We look at the mean nearest-neighbour distance, formation energy and band gap of 13 crystals that contain zinc. The numbers are calculated, not measured. The method is r2SCAN, and the program is VASP. A note on the mass column. No calculation is needed for it. It comes from the chemical formula alone.

\begin{tabular}{lrrrrr}
\hline
crystal & structure & mean nearest-neighbour distance (Å) & formation energy (eV/atom) & band gap (eV) & mean atomic mass (u) \\
\hline
RbZn2BCl2O3 & R32 & 1.91 & -2.06 & 4.352 & 38 \\
ZnGeO3 & Pnma & 1.92 & -1.71 & 2.675 & 37 \\
CsZnCl3 & cubic perovskite & 2.71 & -1.71 & 2.042 & 61 \\
Mg2ZnCd2O5 & Cm & 2.01 & -1.95 & 1.310 & 42 \\
ZnSiSb2 & I-42d & 2.61 & -0.02 & 0.812 & 84 \\
ZnCu2GeS4 & Aem2 & 2.26 & -0.57 & 0.745 & 49 \\
ZnCd2Hg2Te5 & R3m & 2.78 & -0.40 & 0.355 & 133 \\
YZn2 & P6\_3/mmc & 2.82 & -0.38 & 0.000 & 73 \\
NbZn3 & Cu3Au type & 2.77 & -0.20 & 0.000 & 72 \\
Zn3Sb2P4 & P-43m & 2.56 & 0.19 & 0.000 & 63 \\
HfZnBi & P4/mmm & 3.04 & 0.06 & 0.000 & 151 \\
ZnSnN2 & Ima2 & 1.97 & 0.32 & 0.000 & 53 \\
ZnCu2PbS4 & Ama2 & 2.34 & -0.43 & 0.000 & 66 \\
\hline
\end{tabular}

A rough rule holds in this set. A larger band gap tends to come with a lower formation energy. Treat it as a tendency only. Here is a case that breaks the rule. ZnSiSb2 has a band gap of 0.812 eV, ZnCu2PbS4 one of 0.000 eV. So the band gap is larger for ZnSiSb2. Its formation energy is -0.02 eV/atom, though, and that is higher than -0.43 eV/atom for ZnCu2PbS4. Split the table in two. The 3 crystals that contain oxygen have a mean band gap of 2.779 eV. The others have a mean of 0.395 eV. Not all of these crystals may be possible to make. Calculations of this kind do not show it, and some exist only on paper.